**Drude plasma energy, volume per atom and product of resistivity and mean free path for a set of crystals that contain tungsten**

I calculated Drude plasma energy, volume per atom and product of resistivity and mean free path for 12 crystals that contain tungsten with PBE, using GPAW. The results are collected in the table below.

\begin{tabular}{lrrrr}
\hline
crystal & structure & Drude plasma energy (eV) & volume per atom (Å³) & resistivity × mean free path (×10⁻¹⁶ Ω m²) \\
\hline
TiAl2W & I4/mmm & 4.5 & 15.64 & 12.50 \\
ZrWGe & P3m1 & 3.6 & 18.88 & 17.65 \\
Re2W & I4/mmm & 8.8 & 15.42 & 4.84 \\
W2MoC3 & R32 & 3.1 & 10.47 & 25.99 \\
AuW & CsCl type & 5.8 & 16.95 & 6.28 \\
AuW3 & Fm-3m & 4.5 & 16.61 & 7.80 \\
CrW3 & Fm-3m & 5.6 & 15.09 & 9.11 \\
WMo2C3 & R32 & 3.5 & 10.42 & 21.76 \\
Au3W & Fm-3m & 3.5 & 17.45 & 13.02 \\
WMoSi4 & Cmmm & 2.5 & 13.66 & 50.62 \\
AlRu2W & Heusler & 4.0 & 14.38 & 9.24 \\
TaWN & P3m1 & 7.0 & 12.97 & 6.58 \\
\hline
\end{tabular}

In most cases a larger product of resistivity and mean free path goes along with a lower Drude plasma energy. TiAl2W and AlRu2W are an exception. TiAl2W has the larger product of resistivity and mean free path (12.50 ×10⁻¹⁶ Ω m² against 9.24 ×10⁻¹⁶ Ω m²). Yet its Drude plasma energy is higher, at 4.5 eV against 4.0 eV. The mean product of resistivity and mean free path is 32.79 ×10⁻¹⁶ Ω m² for the 3 crystals that contain molybdenum and 9.67 ×10⁻¹⁶ Ω m² for those that do not. I find the largest product of resistivity and mean free path for WMoSi4 (50.62 ×10⁻¹⁶ Ω m²) and the smallest for Re2W (4.84 ×10⁻¹⁶ Ω m²).